### Films with (0001) faces: electron affinity, band gap and ionisation energy

The table lists the electron affinity, band gap and ionisation energy of 10 films with (0001) faces, calculated with PBE in VASP 6.6.1.

| crystal | crystal structure | film | electron affinity (eV) | band gap (eV) | ionisation energy (eV) |
|---|---|---|---|---|---|
| La2Cl3F3(0001) | – | 9 Å, F at the surface | 2.7 | 4.2 | 6.87 |
| La2O3(0001) | P-3m1 | 18.6 Å | 1.6 | 4.0 | 5.53 |
| MgGeO3(0001) | R-3 | 18.6 Å | 2.2 | 3.6 | 5.78 |
| SiO2(0001) | – | 9 Å, O at the surface | 4.8 | 3.6 | 8.37 |
| GaIn3O6(0001) | – | 10 Å, Ga at the surface | 5.4 | 1.6 | 6.98 |
| B6P(0001) | R-3m | 7.9 Å | 4.3 | 1.3 | 5.53 |
| Li3Bi(0001) | – | 8 Å, Li at the surface | 2.1 | 0.9 | 3.08 |
| Na3Sb(0001) | P6_3/mmc | 19.1 Å | 2.4 | 0.5 | 2.84 |
| Sn(0001) | P6_3/mmc | 3.8 Å, H-capped | 4.5 | 0.5 | 4.99 |
| Rh2O3(0001) | R-3c | 9.3 Å | 4.5 | 0.4 | 4.98 |

The band gap ranges from 0.4 eV for Rh2O3(0001) to 4.2 eV for La2Cl3F3(0001). On the whole, the band gap is larger where the ionisation energy is higher. GaIn3O6(0001) and La2O3(0001) go against this: GaIn3O6(0001) has the higher ionisation energy (6.98 eV against 5.53 eV), yet its band gap is smaller (1.6 eV against 4.0 eV). La2Cl3F3(0001) (6.87 eV) and GaIn3O6(0001) (6.98 eV) are close in ionisation energy. Their band gaps, 4.2 eV and 1.6 eV, are not.